## Computed maximum atomic spin moment, maximum gap near the Fermi level and change in volume per atom of point defects in crystals that contain oxygen

Calculations with the unnamed code at the PBEsol level supply the maximum atomic spin moment, maximum gap near the Fermi level and change in volume per atom of the 16 point defects in crystals that contain oxygen assembled in the table.

| crystal | crystal structure | defect | max. spin moment of an atom (μB) | max. gap near the Fermi level (eV) | change in volume (%) |
|---|---|---|---|---|---|
| BaMoO4 | I4_1/a | Na-doped, cell of 24 atoms | 0.08 | 3.9 | -2.7 |
| MgSiO3 | R-3 | Ga-doped, cell of 40 atoms | 0.09 | 5.5 | 1.9 |
| Li2TaNbO6 | R3 | Ti-doped, cell of 40 atoms | 0.14 | 3.4 | -0.5 |
| Al2O3 | Pbcn | Cd-doped, cell of 40 atoms | 0.17 | 4.5 | 3.0 |
| RbReO4 | I4_1/a | W-doped, cell of 48 atoms | 0.20 | 4.0 | 0.0 |
| MgZn2O3 | P3m1 | Ag-doped, cell of 48 atoms | 0.27 | 0.8 | 1.1 |
| ZrO2 | P2_1/c | Zn-doped, cell of 24 atoms | 0.43 | 3.5 | -0.1 |
| Y2O3 | Ia-3 | Ce-doped, cell of 40 atoms | 0.82 | 4.0 | 0.9 |
| SiO2 | P3_221 | Yb-doped, cell of 27 atoms | 0.96 | 4.9 | 8.6 |
| TiO2 | I4_1/amd | Ru-doped, cell of 30 atoms | 1.05 | 0.9 | 0.5 |
| LaAlO3 | R-3c | Er-doped, cell of 40 atoms | 2.81 | 3.2 | -0.8 |
| BiFeO3 | R3c | Be-doped, cell of 40 atoms | 3.34 | 0.5 | -1.5 |
| SrTiO3 | I4/mcm | Gd-doped, cell of 40 atoms | 6.49 | 1.8 | 3.9 |
| HfO2 | P4_2/nmc | Gd-doped, cell of 24 atoms | 6.68 | 3.3 | 2.2 |
| Bi2SeO2 | I4/mmm | Gd-doped, cell of 25 atoms | 6.78 | 0.9 | -0.5 |
| GdBi2ClO4 | P4/mmm | 12.5% Sn, −3% biaxial strain in the (001) plane | 6.80 | 0.4 | -0.6 |

The data suggest that the maximum gap near the Fermi level is generally smaller in crystals whose maximum atomic spin moment is larger. A counterexample is provided by Yb-doped SiO2, whose maximum atomic spin moment is larger than that of Ti-doped Li2TaNbO6 (0.96 μB against 0.14 μB) while its maximum gap near the Fermi level is larger (4.9 eV against 3.4 eV). Likewise, Gd-doped HfO2 has a larger maximum atomic spin moment than Ag-doped MgZn2O3, with 6.68 μB against 0.27 μB, but its maximum gap near the Fermi level of 3.3 eV is nonetheless larger than that of Ag-doped MgZn2O3, which is 0.8 eV. A similar maximum atomic spin moment does not guarantee a similar maximum gap near the Fermi level: Gd-doped HfO2 and GdBi2ClO4 with 12.5% Sn, with 6.68 μB and 6.80 μB, have maximum gaps near the Fermi level of 3.3 eV and 0.4 eV.